## Calculated Debye temperature, longitudinal speed of sound, density and Young's modulus, crystals of space group C2/m

The table below lists the Debye temperature, longitudinal speed of sound, density and Young's modulus of 8 crystals of space group C2/m, all calculated with MACE-MPA-0 in MACE.

```
crystal     elastic Debye temperature (K)  longitudinal speed of sound (km/s)  density (g/cm³)  Young's modulus (GPa)
AgAu3Pd4                            228.1                                3.73           14.041                 115.28
FeCoPt                              339.2                                4.81           12.953                 199.52
Hf2Ti2VN5                           568.0                                6.69            9.144                 325.91
FeCo2Ni2                            473.9                                5.92            8.686                 228.31
MgHf4Al6Au                          393.1                                5.36            8.497                 204.89
Ba2LaNbO6                           351.4                                5.42            6.000                 115.80
Mg8ZnCdO10                          701.3                                7.86            4.361                 228.53
Ba2SrCa15                           176.6                                3.57            1.970                  18.37
```

AgAu3Pd4 came out with the highest density (14.041 g/cm³), while Ba2SrCa15 had the lowest density (1.970 g/cm³). Across these crystals, the longitudinal speed of sound showed no clear dependence on the density.